### Computed mean nearest-neighbour distance, elastic constant C12 and elastic constant C13 for crystals that contain lithium

The following table gives calculated values of mean nearest-neighbour distance, elastic constant C12 and elastic constant C13 for 16 crystals that contain lithium. The calculations were carried out in Quantum ESPRESSO at the PBEsol level.

| crystal | structure | mean nearest-neighbour distance (Å) | C12 (GPa) | C13 (GPa) |
|---|---|---|---|---|
| LiGeBSe4 | I-4 | 2.17 | 12.8 | 31.9 |
| NaLiS | P4/nmm | 2.56 | 7.6 | 24.1 |
| LiFeN | P6_3mc | 1.91 | 150.5 | 32.8 |
| CsLiTe | P4/nmm | 3.16 | 8.2 | 11.6 |
| Li2ZnSnS4 | I-42m | 2.36 | 46.4 | 33.2 |
| LiNbBr3 | P6_3/mmc | 2.50 | 33.8 | 11.1 |
| LiClO4 | P4_2/nmc | 1.56 | 3.6 | 4.5 |
| Li3N | P6_3/mmc | 2.04 | 52.8 | 16.9 |
| Li2As2C | I4/mmm | 2.12 | 10.7 | 14.9 |
| Li4PCl | R-3m | 2.43 | 12.5 | 7.3 |
| BaLiTeF | P4/nmm | 2.71 | 18.3 | 29.4 |
| LiIO3 | P6_3 | 1.90 | 36.3 | 12.3 |
| LiAlO2 | I4_1/amd | 1.90 | 119.5 | 94.2 |
| LiRuN | P6_3mc | 2.05 | 211.2 | 38.5 |
| Li4NCl | R-3m | 2.07 | 25.8 | 15.8 |
| LiYO2 | I4_1/amd | 2.22 | 124.3 | 79.5 |

On the whole, the elastic constant C12 is higher where the elastic constant C13 is higher, even if not every pair of crystals follows this pattern. One pair that departs from this trend is NaLiS and LiNbBr3. Although the elastic constant C13 of NaLiS is higher (24.1 GPa compared with 11.1 GPa), its elastic constant C12 of 7.6 GPa is lower than the 33.8 GPa found for LiNbBr3. The same kind of deviation also occurs for LiGeBSe4 relative to LiIO3, where a higher elastic constant C13 (31.9 GPa versus 12.3 GPa) is accompanied by an elastic constant C12 that is lower (12.8 GPa versus 36.3 GPa). The mean elastic constant C13 amounts to 47.6 GPa among the 4 crystals that contain oxygen and to 22.3 GPa among the remaining ones. Within the table, LiAlO2 has the highest elastic constant C13, at 94.2 GPa, while LiClO4 has the lowest, at 4.5 GPa.